Density of states near the Fermi level and maximum atomic spin moment of point defects in crystals that contain manganese

For 7 point defects in crystals that contain manganese I calculated the density of states near the Fermi level and maximum atomic spin moment with PBEsol in VASP. The results are in the table that follows.

| crystal | crystal structure | defect | DOS within 0.4 eV of the Fermi level (states/eV per atom) | max. spin moment of an atom (μB) |
|---|---|---|---|---|
| MnCu2SnS4 | I-42m | Cd-doped, cell of 32 atoms | 0.2 | 3.955 |
| LiMnAs | P4/nmm | As-on-Mn antisite, cell of 24 atoms | 0.3 | 3.419 |
| MnTe2 | Pa-3 | Bi-doped, cell of 24 atoms | 0.8 | 3.284 |
| MnO2 | P4_2/mnm | O vacancy, cell of 23 atoms | 0.3 | 2.995 |
| MnGa | P4/mmm | 25% Mo, +1.5% biaxial strain in the (001) plane | 0.6 | 2.808 |
| Mn2MoSi | Heusler | Mn-on-Si antisite, cell of 32 atoms | 0.6 | 1.447 |
| Mn3Pt2Mo3 | P-6m2 | 25% Ga | 0.9 | 1.403 |

- I see a tendency for the maximum atomic spin moment to run against the density of states near the Fermi level: where the density of states near the Fermi level is higher, the maximum atomic spin moment is mostly smaller.
- I find that Bi-doped MnTe2 and MnGa with 25% Mo break the tendency. Bi-doped MnTe2 has the higher density of states near the Fermi level (0.8 states/eV per atom to 0.6 states/eV per atom), while its maximum atomic spin moment, 3.284 μB, is larger than that of MnGa with 25% Mo, 2.808 μB.
- Of all entries, Cd-doped MnCu2SnS4 shows the largest maximum atomic spin moment (3.955 μB), while Mn3Pt2Mo3 with 25% Ga shows the smallest maximum atomic spin moment (1.403 μB).